### Table of calculated density of states near the Fermi level and defect formation energy for point defects in crystals that contain tantalum

Listed below are the density of states near the Fermi level and defect formation energy of 9 point defects in crystals that contain tantalum, as calculated with PBEsol using Quantum ESPRESSO 7.5.

```json
[
  {"crystal": "TaW2MoN4", "crystal structure": "P3m1", "defect": "Ta vacancy, cell of 31 atoms", "DOS within 0.4 eV of the Fermi level (states/eV per atom)": 0.49, "defect formation energy (eV)": 0.848},
  {"crystal": "Ta6CN2", "crystal structure": "P312", "defect": "Ta vacancy, cell of 26 atoms", "DOS within 0.4 eV of the Fermi level (states/eV per atom)": 0.38, "defect formation energy (eV)": 3.898},
  {"crystal": "Ta2C", "crystal structure": "CdI2 type", "defect": "H interstitial, cell of 28 atoms", "DOS within 0.4 eV of the Fermi level (states/eV per atom)": 0.27, "defect formation energy (eV)": -0.464},
  {"crystal": "TaMo3N4", "crystal structure": "P-6m2", "defect": "Mo-on-Ta antisite, cell of 32 atoms", "DOS within 0.4 eV of the Fermi level (states/eV per atom)": 0.36, "defect formation energy (eV)": 1.063},
  {"crystal": "TaNbAl6", "crystal structure": "C2/m", "defect": "Al vacancy (next to 8 Al, 3 Nb and 1 Ta), cell of 23 atoms", "DOS within 0.4 eV of the Fermi level (states/eV per atom)": 0.38, "defect formation energy (eV)": 2.816},
  {"crystal": "TaNbCN", "crystal structure": "P3m1", "defect": "Ta-on-Nb antisite, cell of 36 atoms", "DOS within 0.4 eV of the Fermi level (states/eV per atom)": 0.56, "defect formation energy (eV)": -0.092},
  {"crystal": "TaNbN", "crystal structure": "P31m", "defect": "Ta vacancy, cell of 26 atoms", "DOS within 0.4 eV of the Fermi level (states/eV per atom)": 0.39, "defect formation energy (eV)": 3.019},
  {"crystal": "TiTaAl2", "crystal structure": "Pmmm", "defect": "Al-on-Ta antisite, cell of 32 atoms", "DOS within 0.4 eV of the Fermi level (states/eV per atom)": 0.61, "defect formation energy (eV)": -0.227},
  {"crystal": "TaNb2N3", "crystal structure": "P-6m2", "defect": "Ta-on-Nb antisite, cell of 24 atoms", "DOS within 0.4 eV of the Fermi level (states/eV per atom)": 0.10, "defect formation energy (eV)": -0.003}
]
```

The density of states near the Fermi level is highest for the Al-on-Ta antisite in TiTaAl2 (0.61 states/eV per atom) and lowest for the Ta-on-Nb antisite in TaNb2N3 (0.10 states/eV per atom). When the crystals are compared by density of states near the Fermi level, no consistent trend in the defect formation energy is observed. The defects are neutral, and their energies refer to atoms exchanged with the pure elements.